Collected here are the work function and density of states near the Fermi level of 8 films with (11-20) faces, as obtained from rev-vdW-DF2 calculations in CP2K. Before these calculations, all structures were relaxed with PBEsol.

```
crystal           crystal structure                    film  work function (eV)  DOS within 0.2 eV of the Fermi level (states/eV per atom)
TaB2(11-20)                  P6/mmm                   4.6 Å                 5.4                                                        0.3
Lu2Hf3B10(11-20)                  –  8 Å, Lu at the surface                 3.5                                                        0.3
WSiC2(11-20)                    R3m                   7.7 Å                 4.7                                                        0.4
HfB2(11-20)                       –  8 Å, Hf at the surface                 4.7                                                        0.4
IrRu(11-20)                    R-3m                   6.7 Å                 4.8                                                        1.3
TaN(11-20)                  WC type                   8.8 Å                 4.7                                                        0.5
AlB2(11-20)                  P6/mmm                   7.5 Å                 5.0                                                        0.2
ZrHfCN(11-20)                   R3m                   9.7 Å                 3.5                                                        0.4
```

A mean work function of 3.9 eV is found for the 3 crystals that contain hafnium, compared with 4.9 eV for the others. Comparing work function with density of states near the Fermi level across the table reveals no clear pattern.